Below are minimum direct gap, elastic constant C44 and Young's modulus of 8 crystals that contain sulfur. The values come from r2SCAN calculations run in the unnamed code.

| crystal | structure | minimum direct gap (eV) | C44 (GPa) | Young's modulus (GPa) |
|---|---|---|---|---|
| K3NaS2O8 | P-3m1 | 6.466 | 20 | 58.4 |
| Y2S3 | P-3m1 | 2.482 | 42 | 46.4 |
| Hf2SN2 | P6_3/mmc | 2.337 | 81 | 206.1 |
| Cu2S | Pn-3m | 1.657 | 2 | 5.0 |
| ZnCd5SeS5 | P31m | 1.575 | 16 | 50.7 |
| LiCuS | P4_2/mmc | 0.774 | 45 | 97.5 |
| Pb3SeS2 | P-3m1 | 0.679 | 46 | 78.7 |
| ZnHg4S5 | I-4m2 | 0.162 | 25 | 47.4 |

The table gives no clear connection between elastic constant C44 and minimum direct gap.